# Table of crystals that contain zinc with density, minimum direct gap and effective hole mass

What follows is a table of 8 crystals that contain zinc. The density, minimum direct gap and effective hole mass in it were calculated at the PBEsol level with VASP. Keep in mind that the mean atomic mass comes from the formula, not from the calculations.

```
crystal           density (g/cm³)  minimum direct gap (eV)  mean atomic mass (u)  hole mass (mₑ)
Zr2ZnPbS6 (Pmm2)            4.114                      1.7                  64.7            0.74
MgZn3O4 (Cc)                4.981                      1.3                  35.6            0.67
MgZn5O6 (C222)              5.225                      1.0                  37.3            0.52
KLaZnH6 (P3m1)              4.261                      1.5                  27.7            0.49
ZnCd2SeS2 (Imm2)            5.019                      1.0                  72.2            0.25
Zn3TeSe2 (P3m1)             5.502                      0.5                  80.3            0.23
Zn2Cd3Se5 (R3m)             5.546                      0.5                  86.3            0.18
Zn5HgTe5S (Cm)              6.055                      0.5                  99.8            0.17
```

Looking down the columns, crystals with a higher density usually show a smaller minimum direct gap. If you sort by density, Zn5HgTe5S comes out on top with 6.055 g/cm³ and Zr2ZnPbS6 at the bottom with 4.114 g/cm³.